# Mean nearest-neighbour distance and Young's modulus for crystals of two elements

The table lists 7 crystals of two elements with their mean nearest-neighbour distance and Young's modulus, calculated with PBEsol in VASP 6.6.1.

```
crystal	mean nearest-neighbour distance (Å)	Young's modulus (GPa)
CaTe (P6_3/mmc)	3.0864	21
ZrW (Cmmm)	2.8525	137
InMo3 (P4/mmm)	2.7345	201
CuPd3 (I4/mmm)	2.6790	156
Co2Ag (I4/mmm)	2.4432	182
RuSi (P2_13)	2.3794	285
YO (rock salt)	2.3788	227
```

Young's modulus: maximum for RuSi (285 GPa), minimum for CaTe (21 GPa). The mean nearest-neighbour distance and the Young's modulus tend to move in opposite directions. An exception is InMo3: its mean nearest-neighbour distance is larger than that of CuPd3 (2.7345 Å against 2.6790 Å), yet its Young's modulus is higher (201 GPa against 156 GPa).